The following table reports calculated values of the maximum gap near the Fermi level and maximum shift of a host atom for 13 point defects in crystals that contain bismuth, obtained at the r2SCAN+D3(BJ) level in the unnamed code.

```
crystal       crystal structure                                                       defect  max. gap near the Fermi level (eV)  max. shift of a host atom (Å)
Ag4Bi4Se7S                  R3m                            Ag interstitial, cell of 33 atoms                                0.42                          2.231
Bi2SeO5                    Aem2                    O vacancy (site 1 of 6), cell of 31 atoms                                1.82                          0.834
Bi2Sb4Te9                    Cm                   Te vacancy (site 6 of 9), cell of 29 atoms                                0.34                          0.729
Bi3SbTe6                     Pm                   Bi vacancy (site 3 of 3), cell of 29 atoms                                0.41                          0.650
Bi2Sb2Te3Se3                R3m                   Se vacancy (site 2 of 3), cell of 29 atoms                                0.38                          0.594
BiCl                       C2/m                   Cl vacancy (site 2 of 2), cell of 23 atoms                                0.32                          0.421
KBi2SbO6                     R3                                  K vacancy, cell of 39 atoms                                2.51                          0.403
GaBiO3                      R3c                          Bi-on-Ga antisite, cell of 30 atoms                                2.59                          0.360
Bi2TeSe2                   R-3m                                 Se vacancy, cell of 34 atoms                                0.54                          0.133
BiSb5Te6Se3                  Cm                            Cu interstitial, cell of 46 atoms                                0.23                          0.114
BiSb5Te9                     Cm            Bi-on-Sb antisite (site 4 of 5), cell of 30 atoms                                0.37                          0.086
BiSb3Te5Se                  R3m            Se-on-Te antisite (site 4 of 5), cell of 30 atoms                                0.49                          0.067
Bi3Sb3Te5Se4                 Cm  Te-on-Se antisite (next to 1 Bi and 2 Sb), cell of 30 atoms                                0.45                          0.049
```

Knowing the maximum gap near the Fermi level of a crystal in this set says little about its maximum shift of a host atom, since the two vary without any evident pattern. A mean maximum shift of a host atom of 0.303 Å is found for the 8 crystals that contain tellurium, whereas the others reach an average of 0.850 Å. The maximum shift of a host atom spans the range from 0.049 Å for the Te-on-Se antisite in Bi3Sb3Te5Se4 to 2.231 Å for the Ag interstitial in Ag4Bi4Se7S.